Table of formation energies: crystals that contain tin

For 9 crystals that contain tin, formation energies were calculated with LDA in GPAW, and the table gives the results. Unlike the other columns, mean atomic mass is taken from the formula, not calculated.

| crystal | formation energy (eV/atom) | mean atomic mass (u) |
|---|---|---|
| Si3Sn3C2 (P3m1) | 1.273 | 58.1 |
| HfSnO4 (P2_1/m) | -2.887 | 60.2 |
| SrSnS2 (P2_1/c) | -1.443 | 67.6 |
| SiSn (Pmma) | 0.331 | 73.4 |
| TiNiSn (Amm2) | -0.228 | 75.1 |
| In2AgSn (Cmmm) | 0.080 | 114.1 |
| Ta3Sn (Pm-3n) | -0.089 | 165.4 |
| Ta6SnSb (Pm-3) | -0.128 | 165.8 |
| Au2HgSn (P-6m2) | -0.124 | 178.3 |

The highest formation energy is that of Si3Sn3C2, at 1.273 eV/atom, and the lowest is that of HfSnO4, at -2.887 eV/atom. The table shows no clear tendency connecting formation energy with mean atomic mass.